I ran PBEsol calculations in GPAW for 13 films with (010) faces. The table gives the resulting surface energy, electron affinity and minimum direct gap for each of them.

```
crystal	crystal structure	film	surface energy (J/m²)	electron affinity (eV)	minimum direct gap (eV)
KHS(010)	P2_1/m	4.9 Å	0.222	1.8	3.2
MgZnO2(010)	Pmc2_1	11.2 Å	1.306	3.5	1.7
AlGa2As3(010)	Imm2	12.1 Å	0.670	4.3	1.3
InAlN2(010)	Pna2_1	13.3 Å	1.885	4.3	1.3
ZrTiO4(010)	P2_1/m	3.8 Å	0.462	3.5	4.1
CaZnF4(010)	Cmmm	3.5 Å	0.650	2.9	3.6
Al2Ga3Sb3As2(010)	Cm	4.2 Å	0.528	3.8	1.4
RbK5Cl6(010)	C2/m	13.4 Å	0.280	1.4	4.4
NaBiS2(010)	Fdd2	5.8 Å	0.289	4.0	1.0
InBiS3(010)	P2_1/m	5.8 Å	0.535	4.3	1.2
In4SbAsP2(010)	Cm	10.7 Å	0.528	4.1	0.8
ZnCl2(010)	Pna2_1	11.7 Å	0.342	3.9	3.5
In6SbAs5(010)	Cm	13.1 Å	0.557	4.3	0.5
```

As a rule, where the electron affinity is larger, the minimum direct gap is smaller. There are exceptions, such as AlGa2As3(010) and NaBiS2(010): AlGa2As3(010) has the larger electron affinity (4.3 eV against 4.0 eV), yet its minimum direct gap is larger (1.3 eV against 1.0 eV). If I take only the 4 crystals that contain indium, the mean electron affinity is 4.2 eV. Without them it is 3.2 eV.